Listed are 6 crystals of space group Im-3m that contain oxygen together with their density, formation energy and lattice parameter a. The numbers come from calculations with PBE, run in the unnamed plane-wave code. The mean atomic mass in the table is taken from the formula, not from the calculations.

<table>
<tr><th>crystal</th><th>mean atomic mass (u)</th><th>density (g/cm³)</th><th>formation energy (eV/atom)</th><th>a (Å)</th></tr>
<tr><td>WMo3O12</td><td>41</td><td>4.95</td><td>-1.915</td><td>7.638</td></tr>
<tr><td>BaSr3Zr4O12</td><td>48</td><td>5.42</td><td>-3.251</td><td>8.372</td></tr>
<tr><td>LaY3Al4O12</td><td>35</td><td>5.61</td><td>-3.189</td><td>7.477</td></tr>
<tr><td>Ba3SrZr4O12</td><td>53</td><td>5.86</td><td>-3.272</td><td>8.427</td></tr>
<tr><td>La3YAl4O12</td><td>40</td><td>6.15</td><td>-3.239</td><td>7.576</td></tr>
<tr><td>W3MoO12</td><td>52</td><td>6.23</td><td>-2.061</td><td>7.648</td></tr>
</table>

The lattice parameter a mostly follows the mean atomic mass. Crystals whose mean atomic mass is higher generally show a larger lattice parameter a. Compare W3MoO12 with BaSr3Zr4O12. The mean atomic mass is 52 u for W3MoO12 and 48 u for BaSr3Zr4O12, so W3MoO12 has the higher mean atomic mass. Even so, its lattice parameter a is smaller: 7.648 Å against 8.372 Å. The lattice parameter a spans a range from 7.477 Å for LaY3Al4O12 up to 8.427 Å for Ba3SrZr4O12, which mark the smallest and largest values in the set.